**Table of density and lattice parameter a for crystals of space group Pmn2_1 that contain lead**

Below are 7 crystals of space group Pmn2_1 that contain lead. Their density and lattice parameter a come from calculations with PET-MAD-S 1.6 in UPET. The mean atomic mass follows from the formula alone. It is not a result of the calculations.

\begin{tabular}{lrrr}
\hline
crystal & density (g/cm³) & a (Å) & mean atomic mass (u) \\
\hline
GePb2C & 8.37 & 4.018 & 124.8 \\
Zr2SiPb & 8.14 & 3.910 & 104.4 \\
CdPbTe2 & 7.30 & 4.323 & 143.7 \\
MgPbF4 & 6.56 & 3.797 & 51.2 \\
CdPbS2 & 6.47 & 3.910 & 95.9 \\
Sr4PdPb & 5.12 & 5.275 & 110.7 \\
CsPbIBr2 & 5.05 & 4.716 & 125.4 \\
\hline
\end{tabular}

In the table, the lattice parameter a ranges from 3.797 Å for MgPbF4 to 5.275 Å for Sr4PdPb. So Sr4PdPb has the largest lattice parameter a and MgPbF4 the smallest lattice parameter a. Crystals with a higher mean atomic mass mostly have a larger lattice parameter a as well. This is a trend, not a strict rule. Compare CdPbTe2 with Sr4PdPb. The mean atomic mass is higher for CdPbTe2 (143.7 u) than for Sr4PdPb (110.7 u). But the lattice parameter a of CdPbTe2 (4.323 Å) is smaller than that of Sr4PdPb (5.275 Å).